**A table of formation energy, mean nearest-neighbour distance and band gap for crystals that contain tellurium**

Take 10 crystals that contain tellurium. Their formation energy, mean nearest-neighbour distance and band gap were worked out with WC in GPAW 26.7.0, and that is what the table shows. Unlike the other columns, the mean atomic mass follows from the formula alone.

| crystal | structure | mean atomic mass (u) | formation energy (eV/atom) | mean nearest-neighbour distance (Å) | band gap (eV) |
|---|---|---|---|---|---|
| BaSrTe2O6 | Pm | 58 | -1.9909 | 2.03 | 2.251 |
| Ga2TeS2 | I4_1md | 66 | -0.5634 | 2.36 | 1.961 |
| AlGaTeSeS | Cc | 67 | -0.6422 | 2.38 | 1.795 |
| CaIn2Te4 | I-4 | 111 | -0.5738 | 2.84 | 1.034 |
| Mg2HgTe2Se | I-4m2 | 97 | -0.7143 | 2.70 | 0.783 |
| OsTeSe | Pmn2_1 | 132 | -0.1542 | 2.51 | 0.548 |
| Cd4TeSeS2 | Pm | 90 | -0.5344 | 2.57 | 0.330 |
| BaHgTe2 | R-3m | 148 | -0.7672 | 3.18 | 0.228 |
| Cd3Te2Se | I4/mmm | 112 | -0.3129 | 2.86 | 0.000 |
| Sn3Te2Se | I4/mmm | 115 | -0.3227 | 3.03 | 0.000 |

If you sort by band gap, the mean nearest-neighbour distances tend to drop as you go, so a larger band gap mostly goes with a smaller mean nearest-neighbour distance. Compare CaIn2Te4 with OsTeSe. The band gap is larger for CaIn2Te4 (1.034 eV against 0.548 eV), but the mean nearest-neighbour distance of CaIn2Te4 is larger (2.84 Å against 2.51 Å). Of all the crystals here, the mean nearest-neighbour distance is largest for BaHgTe2 (3.18 Å) and smallest for BaSrTe2O6 (2.03 Å).